### The lattice parameter a and shear modulus of crystals of space group P6_3mc that contain selenium

The table below lists the lattice parameter a and shear modulus of 9 crystals of space group P6_3mc that contain selenium, all calculated with rev-vdW-DF2 in VASP.

```
crystal,a (Å),shear modulus (GPa)
MoTeSe,3.4184,33.7
TiSe2,3.5152,20.1
NbTeSe,3.5575,20.4
GeSe,3.7890,20.4
Al2TeSe,3.9328,15.9
Ga2TeSe,3.9559,16.2
SnSe,4.0751,15.4
PbSe,4.1572,11.8
In2TeSe,4.2080,12.2
```

As a rule, though not a strict one, the lattice parameter a decreases as the shear modulus increases. One departure concerns GeSe and TiSe2. With 20.4 GPa, GeSe has a higher shear modulus than TiSe2 with 20.1 GPa, but its lattice parameter a is larger: 3.7890 Å compared with 3.5152 Å. In the series Al2TeSe 3.9328 Å, Ga2TeSe 3.9559 Å, In2TeSe 4.2080 Å, where only one element changes down its group, the lattice parameter a increases step by step.